## Overview of mean nearest-neighbour distance, formation energy and band gap in crystals of space group C2/c

Below are the mean nearest-neighbour distance, formation energy and band gap of 15 crystals of space group C2/c. All values were calculated with PBE using VASP 6.6.1.

| crystal | mean nearest-neighbour distance (Å) | formation energy (eV/atom) | band gap (eV) |
|---|---|---|---|
| SrLaI4 | 3.360 | −1.6804 | 0.0 |
| Ru2Mo | 2.663 | −0.0015 | 0.0 |
| LiAuSe2 | 2.540 | −0.4283 | 0.0 |
| HfSnS4 | 2.482 | −0.8143 | 0.9 |
| RbBiO2 | 2.301 | −1.3611 | 2.1 |
| TaNb2C3 | 2.233 | −0.6319 | 0.0 |
| Ta2NbC3 | 2.232 | −0.6406 | 0.0 |
| Hf2TiN3 | 2.205 | −1.7380 | 0.0 |
| BaNaCuO2 | 2.083 | −1.5346 | 1.7 |
| YMn2O4 | 2.022 | −2.2068 | 0.7 |
| YTaO4 | 1.976 | −3.2799 | 4.0 |
| MgZnGe2O6 | 1.819 | −1.8520 | 2.4 |
| YScSi2O7 | 1.738 | −3.1974 | 4.4 |
| LiAlSi2O6 | 1.695 | −2.7891 | 5.4 |
| NiH2SO5 | 1.391 | −1.1414 | 1.3 |

Of the crystals in the table, 8 contain oxygen. Their mean band gap is 2.8 eV, while the remaining ones average 0.1 eV. As a rule, a larger mean nearest-neighbour distance goes with a smaller band gap in this table, though not in every case. Against the tendency, HfSnS4 has a larger mean nearest-neighbour distance than Hf2TiN3 (2.482 Å against 2.205 Å) and still a band gap that is larger, 0.9 eV against 0.0 eV. RbBiO2 and YMn2O4 also run against the trend. With 2.301 Å against 2.022 Å, RbBiO2 has the larger mean nearest-neighbour distance, but its band gap of 2.1 eV is larger than the 0.7 eV found for YMn2O4. With PBE, calculated band gaps usually come out smaller than measured values.